### Table: Fermi velocity and maximum atomic spin moment for crystals of two elements

I calculated the Fermi velocity and maximum atomic spin moment of 14 crystals of two elements with PBEsol in Quantum ESPRESSO. The results are in the table. The mean atomic mass in the table is not a calculated result. It follows from the formula.

| crystal | mean Fermi velocity (×10⁵ m/s) | mean atomic mass (u) | max. spin moment of an atom (μB) |
|---|---|---|---|
| MnSi (NiAs type) | 2.96 | 41.51 | 0.29 |
| NiAg (WC type) | 2.68 | 83.28 | 0.33 |
| Ni2Pt (I4/mmm) | 2.91 | 104.16 | 0.73 |
| FePd3 (P4/mmm) | 4.61 | 93.78 | 3.10 |
| FeNi3 (C2/m) | 2.58 | 57.98 | 2.65 |
| NiO (P6_3/mmc) | 3.05 | 37.35 | 0.27 |
| CrSe (NiAs type) | 3.40 | 65.48 | 2.98 |
| MnAl (CsCl type) | 2.64 | 40.96 | 1.82 |
| Ni2Au (Immm) | 2.20 | 104.79 | 0.53 |
| VSe (rock salt) | 2.06 | 64.96 | 2.31 |
| Ni3Pd (R-3m) | 2.59 | 70.62 | 0.77 |
| FeCo2 (P-3m1) | 3.09 | 57.90 | 2.36 |
| CoBr3 (ReO3 type) | 2.26 | 74.66 | 1.72 |
| FeTe (rock salt) | 2.25 | 91.72 | 2.66 |

The Fermi velocity does not follow the mean atomic mass in any clear way in this set. The Fermi velocity is highest for FePd3 (4.61 ×10⁵ m/s) and lowest for VSe (2.06 ×10⁵ m/s). Close in mean atomic mass (65.48 u for CrSe, 64.96 u for VSe), the two differ clearly in Fermi velocity: 3.40 ×10⁵ m/s and 2.06 ×10⁵ m/s.